Reading a table of crystals of space group Cm that contain phosphorus: mean nearest-neighbour distance and formation energy

Consider the following 7 crystals of space group Cm that contain phosphorus. Their mean nearest-neighbour distance and formation energy were calculated using VASP at the PBEsol level, and the results are given in the table. The mean atomic mass column is obtained from the formula alone, not from the computed results.

```
crystal      mean nearest-neighbour distance (Å)  formation energy (eV/atom)  mean atomic mass (u)
B6AsP2N3                                    1.68                      −0.312                    20
InB4P5                                      2.02                      −0.171                    31
Al3As2P                                     2.41                      −0.476                    44
AlGa3SbPN2                                  2.07                      −0.187                    52
InAsP2                                      2.45                       0.075                    63
Al3In3As4P2                                 2.47                      −0.316                    66
Ga2In4Sb3P3                                 2.53                      −0.124                    88
```

The mean atomic mass and the mean nearest-neighbour distance broadly rise together: the crystals with a higher mean atomic mass are, for the most part, those with a larger mean nearest-neighbour distance. This does not hold for every pair. Although the mean atomic mass of AlGa3SbPN2 (52 u) is higher than that of Al3As2P (44 u), the mean nearest-neighbour distance of AlGa3SbPN2 is smaller: 2.07 Å against 2.41 Å. The largest mean nearest-neighbour distance in the table belongs to Ga2In4Sb3P3, at 2.53 Å, and the smallest to B6AsP2N3, at 1.68 Å.